Crystals of space group C2/m: maximum atomic spin moment and band gap

Calculations with PBE, carried out in CP2K, provide the maximum atomic spin moment and band gap of the 8 crystals of space group C2/m listed in the table below. Structural relaxation had been carried out beforehand with rev-vdW-DF2, and the resulting structures were used without further change.

| crystal | max. spin moment of an atom (μB) | band gap (eV) |
|---|---|---|
| NiPSe3 | 1.0 | 0.3 |
| NiPS3 | 1.1 | 0.7 |
| NiPbCl4 | 1.5 | 1.2 |
| Ni2BrCl3 | 1.5 | 0.9 |
| NiPO3 | 1.7 | 1.2 |
| MnPTe3 | 4.0 | 0.0 |
| MnPSe3 | 4.5 | 0.0 |
| MnPO3 | 4.9 | 1.4 |

There is no evident relation in this table between the maximum atomic spin moment of a crystal and its band gap.

With PBE, calculated band gaps tend to fall below the measured ones.